## Calculated density of states near the Fermi level, surface energy and mean nearest-neighbour distance of films that contain tungsten

Below are 13 films that contain tungsten with their density of states near the Fermi level, surface energy and mean nearest-neighbour distance. The values come from PBEsol calculations in VASP.

| crystal | crystal structure | film | DOS within 0.2 eV of the Fermi level (states/eV per atom) | surface energy (J/m²) | mean nearest-neighbour distance (Å) |
|---|---|---|---|---|---|
| WO2(100) | rutile | 7.4 Å | 0.382 | 1.893 | 1.9416 |
| Ti2WSi6(100) | C2/m | 8.1 Å | 0.469 | 1.904 | 2.4926 |
| W2MoN3(11-20) | P-6m2 | 4.3 Å | 0.636 | 2.310 | 2.0766 |
| NbWSi4(100) | Cmmm | 9.1 Å | 0.562 | 2.407 | 2.5789 |
| WMoSi4(100) | C2/m | 4.0 Å | 0.759 | 2.504 | 2.5094 |
| WP(100) | I4_1md | 4.8 Å | 0.545 | 2.627 | 2.3894 |
| TiWSi4(110) | F222 | 6.1 Å | 0.618 | 2.669 | 2.4443 |
| VWN2(100) | Imm2 | 7.0 Å | 0.522 | 2.971 | 2.0384 |
| NbWMo(11-20) | P3m1 | 6.7 Å | 0.981 | 3.178 | 2.6808 |
| NbW2Mo(010) | Cmm2 | 6.7 Å | 0.958 | 3.290 | 2.6986 |
| WMo5(100) | P2/m | 10.9 Å | 0.618 | 3.328 | 2.5776 |
| TaW2Mo(010) | Cmm2 | 6.8 Å | 0.946 | 3.337 | 2.7034 |
| W3Mo2(110) | C2/m | 12.6 Å | 0.712 | 3.568 | 2.6281 |

There is a general tendency for the mean nearest-neighbour distance to increase with the surface energy. The tendency does not hold for VWN2(100) and Ti2WSi6(100). Although VWN2(100) has the higher surface energy of the two (2.971 J/m², 1.904 J/m²), its mean nearest-neighbour distance of 2.0384 Å is smaller than the 2.4926 Å of Ti2WSi6(100). At 3.568 J/m², the surface energy of W3Mo2(110) is the highest in the table. That of WO2(100), 1.893 J/m², is the lowest.